Here I have collected volume per atom and shear modulus for 13 crystals that contain cadmium. All values were calculated with Stillinger-Weber, using LAMMPS 22 Jul 2025.

| crystal | structure | volume per atom (Å³) | shear modulus (GPa) |
|---|---|---|---|
| HgCdTe2 | P6_3mc | 33.84 | 17.1 |
| ZnCd2Hg2Te5 | Imm2 | 32.66 | 17.4 |
| HgCdSe2 | P3m1 | 27.91 | 24.6 |
| Cd4HgSe5 | Cm | 27.77 | 28.4 |
| ZnCd3Te2S2 | Cmm2 | 27.75 | 27.8 |
| Cd6TeSe3S2 | Cm | 27.65 | 31.6 |
| Zn5CdTe3Se3 | P31m | 26.38 | 29.9 |
| Zn3CdTe2SeS | Amm2 | 26.08 | 29.9 |
| Zn2Cd2TeSe2S | P3 | 25.76 | 31.9 |
| ZnCd2HgSe3S | Pm | 25.74 | 29.5 |
| ZnCd3Se3S | Pm | 25.65 | 33.3 |
| ZnCd2HgS4 | Cm | 23.58 | 32.5 |
| Zn2CdSe2S | Cm | 23.36 | 33.4 |

HgCdTe2 has the largest volume per atom here, at 33.84 Å³, and Zn2CdSe2S the smallest, at 23.36 Å³. In most pairs of crystals, the one with the higher shear modulus has the smaller volume per atom. The tendency does not hold for Cd6TeSe3S2 and ZnCd2HgSe3S. Although Cd6TeSe3S2 has the higher shear modulus, 31.6 GPa compared with 29.5 GPa, its volume per atom of 27.65 Å³ is larger than the 25.74 Å³ of ZnCd2HgSe3S. Among the 8 crystals that contain sulfur, the mean volume per atom is 25.70 Å³, compared with 29.71 Å³ for the remaining ones.